The table below gives the density, volume per atom and density of states near the Fermi level of 13 crystals that contain platinum, calculated with vdW-DF-C09 in SIESTA. Unlike the other columns, the mean atomic mass is taken from the formula rather than from the calculations.

```
crystal	structure	density (g/cm³)	volume per atom (Å³)	DOS within 0.2 eV of the Fermi level (states/eV per atom)	mean atomic mass (u)
Al2Pt	P4/mmm	7.73	17.8	0.42	83.0
PtWSe4	P3m1	9.20	20.9	0.20	115.8
NiPtSi	P3m1	11.74	13.3	0.43	94.0
InPt3	Cu3Au type	18.05	16.1	0.76	175.0
Pt2Si	I4/mmm	14.85	15.6	0.24	139.4
PtSi2	fluorite	8.48	16.4	0.31	83.8
HfPtTe4	P2/m	8.79	27.8	0.39	147.3
PtIr2RuSi4	Pm	11.56	14.2	0.34	99.1
NiPtIr2Si4	Pm	11.10	14.0	0.24	93.8
NiPt	WC type	16.04	13.1	1.75	126.9
Ni3Pt	Cu3Au type	13.14	11.7	1.64	92.8
Al3NiPtRh	P3m1	9.07	13.4	0.51	72.9
Ni3Pt3P2	P-4m2	13.32	12.8	0.96	102.9
```

The volume per atom and the density of states near the Fermi level tend to move in opposite directions: crystals with a larger volume per atom mostly show a lower density of states near the Fermi level. This does not hold for Al2Pt and NiPtIr2Si4. The volume per atom of Al2Pt is larger, at 17.8 Å³ against 14.0 Å³, but its density of states near the Fermi level is higher, at 0.42 states/eV per atom against 0.24 states/eV per atom. The highest density of states near the Fermi level belongs to NiPt (1.75 states/eV per atom), and the lowest density of states near the Fermi level to PtWSe4 (0.20 states/eV per atom). Taking separately the 6 crystals that contain nickel, I find a mean density of states near the Fermi level of 0.92 states/eV per atom, compared with 0.38 states/eV per atom for the other crystals. For NiPtSi and NiPt, the volume per atom hardly differs (13.3 Å³ against 13.1 Å³), while the density of states near the Fermi level differs clearly (0.43 states/eV per atom against 1.75 states/eV per atom).